Comparing crystals of space group I4_1/amd by band gap and volume per atom

The table brings together 15 crystals of space group I4_1/amd and their band gap and volume per atom, every figure the result of a calculation with PW91, run in SIESTA.

```
crystal  band gap (eV)  volume per atom (Å³)
BaNa4N2          0.000                 22.42
Al               0.000                 19.54
BaAg2O2          1.710                 19.37
TaBiO4           2.978                 16.22
Si               0.000                 15.67
HfO2             4.334                 14.26
LiBiO2           0.636                 14.03
YAsO4            3.339                 13.62
YPO4             5.756                 12.19
LiLuO2           3.946                 12.18
TiO2             2.060                 11.68
SnSiO4           1.493                 11.21
ZrSiO4           4.469                 11.20
HfSiO4           5.175                 11.03
SiO2             5.565                  8.91
```

As a loose trend, the volume per atom is smaller in those crystals whose band gap is larger. The comparison of HfO2 with SnSiO4 goes against the trend. With 4.334 eV to 1.493 eV, HfO2 has the larger band gap, but with 14.26 Å³ to 11.21 Å³, its volume per atom is the larger of the two. BaNa4N2 has the largest volume per atom in the table, 22.42 Å³, and SiO2 the smallest volume per atom, 8.91 Å³.